Listed below are 10 crystals that contain cadmium with their maximum zone-centre phonon frequency without LO shift and longitudinal speed of sound, each worked out in UPET 0.3.1 with PET-MAD-S 1.6+D3(BJ).

\begin{tabular}{lrrr}
\hline
crystal & structure & max. phonon at Γ, no LO shift (cm⁻¹) & longitudinal speed of sound (km/s) \\
\hline
V2CdO6 & Fm-3m & 949.21 & 8.35 \\
Zn3CdSeS3 & P3m1 & 344.95 & 4.71 \\
Zn2Cd2SeS3 & R3m & 336.05 & 4.38 \\
Zn2Cd3Se2S3 & R3m & 333.32 & 4.15 \\
Cd3Hg2Se2S3 & R3m & 287.90 & 3.44 \\
Cd3HgSe2S2 & Pmm2 & 268.45 & 3.54 \\
ZnCdAsI & R3m & 268.37 & 3.02 \\
Cd4HgTe3Se2 & R3m & 183.47 & 3.14 \\
Cd2HgTe2Se & Imm2 & 167.73 & 2.99 \\
CdTe & wurtzite & 146.97 & 3.15 \\
\hline
\end{tabular}

A higher maximum zone-centre phonon frequency without LO shift mostly goes with a higher longitudinal speed of sound here, although the trend is not strict. Not every crystal fits, though. ZnCdAsI has a higher maximum zone-centre phonon frequency without LO shift than CdTe (268.37 cm⁻¹ against 146.97 cm⁻¹), yet a lower longitudinal speed of sound (3.02 km/s against 3.15 km/s). Of all the crystals in the table, V2CdO6 has the highest maximum zone-centre phonon frequency without LO shift at 949.21 cm⁻¹, while CdTe has the lowest maximum zone-centre phonon frequency without LO shift at 146.97 cm⁻¹.